Data on elastic constant C11 and minimum optical phonon frequency for crystals of space group F-43m

Calculations with SevenNet-0 in SevenNet gave the elastic constant C11 and minimum optical phonon frequency shown here for 15 crystals of space group F-43m.

| crystal | C11 (GPa) | min. optical phonon at Γ (cm⁻¹) |
|---|---|---|
| ZrMnAlCo | 151.0 | 129.0 |
| TaNbMn4 | 232.9 | 42.9 |
| TiNbCo4 | 254.0 | 62.2 |
| HfNbFe4 | 207.2 | 99.2 |
| AlCu2Mo | 170.9 | 106.2 |
| MgZnAl4O8 | 254.4 | 189.1 |
| HfPd5 | 182.2 | -61.0 |
| Zn2GaPt | 97.4 | 36.2 |
| KSrTiBiO6 | 248.7 | -110.1 |
| InCu4Ag | 146.2 | 64.5 |
| MgZnIn4N4F4 | 105.9 | 13.3 |
| LiInIr4O8 | 107.2 | 55.8 |
| NiCu2Ag | 119.9 | 135.7 |
| MgAl4CuO8 | 235.9 | 145.3 |
| MgMn2Co | 33.9 | 141.6 |

No clear relation between minimum optical phonon frequency and elastic constant C11 is seen in this table. Across the table, the minimum optical phonon frequency ranges from -110.1 cm⁻¹ for KSrTiBiO6 to 189.1 cm⁻¹ for MgZnAl4O8.

Negative entries in the phonon table denote imaginary frequencies. Their presence indicates that the structure is not stable in this form.